Calculated band gaps for crystals of space group R3c

Using GPAW with HSE06@PBE, we calculated the band gaps for 10 crystals of space group R3c. The table shows what came out. All structures used here had first been relaxed with PBE. The mean atomic mass in the table is not a result of the calculations. It follows directly from the formula.

| crystal | mean atomic mass (u) | band gap (eV) |
|---|---|---|
| TaAgO3 | 67.4 | 3.885 |
| LiNbSe3 | 67.4 | 1.142 |
| AlBiO3 | 56.8 | 4.226 |
| LiTaO3 | 47.2 | 5.587 |
| AlGaS3 | 38.6 | 2.259 |
| NaNbO3 | 32.8 | 4.691 |
| MgZrO3 | 32.7 | 6.756 |
| LiNbO3 | 29.6 | 5.465 |
| AlGaO3 | 28.9 | 5.313 |
| MgSiO3 | 20.1 | 7.000 |

As a rule of thumb for this table, the band gap is smaller in crystals whose mean atomic mass is higher. AlBiO3 and AlGaS3 go against this. Although AlBiO3 has the higher mean atomic mass of the two, 56.8 u against 38.6 u, its band gap is larger, 4.226 eV against 2.259 eV. The tendency does not hold for LiTaO3 and NaNbO3 either. The mean atomic mass is higher for LiTaO3 (47.2 u) than for NaNbO3 (32.8 u), but the band gap of LiTaO3 is larger, 5.587 eV as opposed to 4.691 eV.